Calculations with LAK in VASP give the ionisation energy, band gap and electron affinity of 6 films that contain selenium. The table collects the results. The crystal structures had been relaxed beforehand with HSE06.

| crystal | crystal structure | film | ionisation energy (eV) | band gap (eV) | electron affinity (eV) |
|---|---|---|---|---|---|
| MgSn2Pb2Se5(010) | Imm2 | 12.0 Å | 4.32 | 1.2 | 3.15 |
| SnPb4TeSe4(010) | R3m | 8.7 Å | 4.56 | 1.2 | 3.37 |
| AlCdAsSe(11-20) | R3m | 6.2 Å | 5.61 | 1.5 | 4.15 |
| Pb7Se2S5(110) | C2/m | 8.2 Å | 4.93 | 1.6 | 3.38 |
| Ag2SiSe3(100) | Cmc2_1 | 12.0 Å | 5.63 | 1.8 | 3.82 |
| ZnAlAsSe(11-20) | R3m | 8.0 Å | 5.92 | 2.5 | 3.46 |

On the whole, the band gap is larger where the ionisation energy is higher. This is a tendency, not a law. Not every pair follows this. AlCdAsSe(11-20) has an ionisation energy of 5.61 eV, and Pb7Se2S5(110) one of 4.93 eV. The band gap of AlCdAsSe(11-20) is smaller, however, at 1.5 eV compared with 1.6 eV.